# Crystals of space group Cc that contain oxygen: minimum direct gaps

The table lists the minimum direct gaps of 7 crystals of space group Cc that contain oxygen, calculated with PBE in CP2K 2026.2. All values refer to crystal structures that had been relaxed with r2SCAN in an earlier step. The mean atomic mass is included for reference. It is derived from the formula rather than from the calculations.

```
crystal    mean atomic mass (u)  minimum direct gap (eV)
YMg2NbO6                     33                      3.5
SiGeSnO6                     35                      2.8
YNbCd2O6                     50                      2.8
Mg2TiGeO6                    27                      3.8
Ca2YNbO6                     36                      3.5
Mg2GeSnO6                    34                      2.4
Mg2SiGeO6                    25                      3.9
```

Mean atomic mass and minimum direct gap are negatively correlated in this set: crystals whose mean atomic mass is higher mostly have a smaller minimum direct gap. This does not apply to every pair. Ca2YNbO6 has a higher mean atomic mass than Mg2GeSnO6 (36 u and 34 u) and nevertheless a larger minimum direct gap (3.5 eV and 2.4 eV). Mg2SiGeO6 and Mg2GeSnO6 mark the two ends of the minimum direct gap range, at 3.9 eV and 2.4 eV respectively.